Crystals with the antifluorite structure: lattice parameter a, elastic constant C12 and longitudinal speed of sound

The table below lists the lattice parameter a, elastic constant C12 and longitudinal speed of sound of 15 crystals with the antifluorite structure, as calculated with PET-OMat-S in UPET.

\begin{tabular}{lrrr}
\hline
crystal & a (Å) & C12 (GPa) & longitudinal speed of sound (km/s) \\
\hline
Ca2Sn & 7.569 & 14 & 4.360 \\
Ca2Ge & 7.210 & 12 & 4.798 \\
Mg2Pb & 6.912 & 19 & 3.391 \\
Mg2Sn & 6.805 & 27 & 4.203 \\
In2Au & 6.647 & 36 & 2.878 \\
In2Pt & 6.467 & 73 & 3.344 \\
In2Ir & 6.423 & 89 & 3.454 \\
Mg2Ge & 6.411 & 25 & 5.730 \\
In2Cu & 6.370 & 41 & 3.354 \\
Al2Au & 6.050 & 78 & 3.329 \\
Al2Pt & 5.958 & 123 & 4.506 \\
Al2Ru & 5.861 & 104 & 5.836 \\
Al2Ni & 5.676 & 82 & 6.173 \\
Ru2P & 5.542 & 152 & 5.801 \\
Fe2Ni & 5.452 & 119 & 4.211 \\
\hline
\end{tabular}

A larger lattice parameter a is usually accompanied by a lower elastic constant C12 in this table. Not every crystal fits. In2Au has a larger lattice parameter a than Mg2Ge (6.647 Å against 6.411 Å), but a higher elastic constant C12 (36 GPa against 25 GPa). Similarly, whereas In2Ir has a larger lattice parameter a than In2Cu (6.423 Å and 6.370 Å respectively), the elastic constant C12 of In2Ir is higher than that of In2Cu, with values of 89 GPa and 41 GPa.